## Computed substitution energy, change in volume per atom and distance to the site's neighbours of lutetium-doped crystals

The following table presents the substitution energy, change in volume per atom and distance to the site's neighbours of 10 lutetium-doped crystals, as calculated with r2SCAN+rVV10 using the unnamed code.

| crystal | crystal structure | defect | substitution energy (eV) | change in volume (%) | mean distance to neighbours (Å) |
|---|---|---|---|---|---|
| Ge2Sb2Te5 | P-3m1 | Lu-doped, cell of 36 atoms | −3.28 | 0.43 | 3.0148 |
| Ba3MoO6 | C2/m | Lu-doped, cell of 40 atoms | −2.60 | −2.98 | 2.2355 |
| SnS2 | P6_3mc | Lu-doped, cell of 24 atoms | −2.58 | −1.34 | 2.6413 |
| ScInTe3 | Cmc2_1 | Lu-doped, cell of 30 atoms | −0.24 | 0.91 | 3.0193 |
| WSe2 | P6_3/mmc | Lu-doped, cell of 24 atoms | −0.19 | 3.18 | 2.6639 |
| Y2O3 | C2/m | Lu-doped, cell of 30 atoms | 0.10 | −0.59 | 2.3329 |
| SrSc2O4 | Cmcm | Lu-doped, cell of 42 atoms | 0.17 | 1.00 | 2.2137 |
| Y3Ge5 | P-62c | Lu-doped, cell of 32 atoms | 0.38 | −0.51 | 3.0754 |
| PbTiO3 | P4mm | Lu-doped, cell of 40 atoms | 1.63 | 3.32 | 2.1294 |
| MoO3 | P2_1/c | Lu-doped, cell of 32 atoms | 2.55 | 4.41 | 2.1475 |

The substitution energy ranges from −3.28 eV for Lu-doped Ge2Sb2Te5 to 2.55 eV for Lu-doped MoO3. The substitution energy and the change in volume per atom vary largely in the same direction: a higher substitution energy usually coincides with a larger change in volume per atom.

One deviation concerns Lu-doped Y3Ge5 and Lu-doped WSe2. The substitution energy is higher for Lu-doped Y3Ge5, at 0.38 eV against −0.19 eV, but the change in volume per atom of Lu-doped Y3Ge5, −0.51 %, is smaller than that of Lu-doped WSe2, 3.18 %. A further exception is found for Lu-doped SnS2 and Lu-doped Ge2Sb2Te5: Lu-doped SnS2 has the higher substitution energy of the two (−2.58 eV against −3.28 eV), yet its change in volume per atom of −1.34 % is smaller than that of Lu-doped Ge2Sb2Te5 (0.43 %).

Energies are given for neutral defects, with the pure elements serving as the reference for atoms added or removed.